The table below gives the lattice parameter b and lattice parameter a of 16 crystals of space group Pbam that contain oxygen, calculated with PBE in VASP 6.6.1.

| crystal | b (Å) | a (Å) |
|---|---|---|
| Zn2SnO4 | 9.7377 | 5.26 |
| V2O5 | 11.8693 | 5.28 |
| Ca2V2O5 | 10.4431 | 5.30 |
| Cd2SiO4 | 9.7419 | 5.49 |
| HfCd2O4 | 10.4747 | 5.57 |
| Cd2SnO4 | 10.1318 | 5.66 |
| Nb2O5 | 12.1082 | 5.73 |
| Ca2GeO4 | 9.4116 | 5.73 |
| Ca2PbO4 | 9.9278 | 5.89 |
| HfPbO3 | 11.7762 | 5.90 |
| Sr2HfO4 | 10.3458 | 6.08 |
| Sr2ZrO4 | 10.3541 | 6.09 |
| KCO2 | 11.0838 | 6.21 |
| Sr2PbO4 | 10.2584 | 6.23 |
| Ba2SnO4 | 10.6677 | 6.49 |
| Ba2PbO4 | 10.7495 | 6.56 |

The lattice parameter b ranges from 9.4116 Å for Ca2GeO4 to 12.1082 Å for Nb2O5. Knowing the lattice parameter a of a crystal here says little about its lattice parameter b.

The lattice parameter a of Zn2SnO4, 5.26 Å, is close to the 5.28 Å of V2O5. Their values of the lattice parameter b are well apart, 9.7377 Å and 11.8693 Å. The mean lattice parameter b is 9.9275 Å among the 3 crystals that contain calcium and 10.7153 Å among those that do not.